Crystals that contain tellurium, calculated mean nearest-neighbour distance and elastic constant C13

Below are the mean nearest-neighbour distance and elastic constant C13 of 8 crystals that contain tellurium, as calculated using LDA in CP2K.

| crystal | mean nearest-neighbour distance (Å) | C13 (GPa) |
|---|---|---|
| HgZnTe2 (P3m1) | 2.666 | 31.84 |
| Zn2TeSe (I-42d) | 2.476 | 50.60 |
| Sb2Te3 (R-3m) | 3.027 | 29.79 |
| MgHgTeSe (P4/mmm) | 2.875 | 39.73 |
| Al2Ge2Te5 (P-3m1) | 2.815 | 22.15 |
| CdPbTeSe (R3m) | 2.921 | 46.91 |
| InSbTe2Se (R3m) | 2.882 | 32.72 |
| SbAsTe2Se (R3m) | 2.872 | 26.71 |

The largest mean nearest-neighbour distance belongs to Sb2Te3 (3.027 Å) and the smallest to Zn2TeSe (2.476 Å). No clear trend links mean nearest-neighbour distance with elastic constant C13 across these crystals. A similar mean nearest-neighbour distance does not guarantee a similar elastic constant C13. MgHgTeSe (2.875 Å) and SbAsTe2Se (2.872 Å) have elastic constants C13 of 39.73 GPa and 26.71 GPa respectively. Whether each of these crystals can actually be prepared is not shown by such calculations, and some of them are purely hypothetical.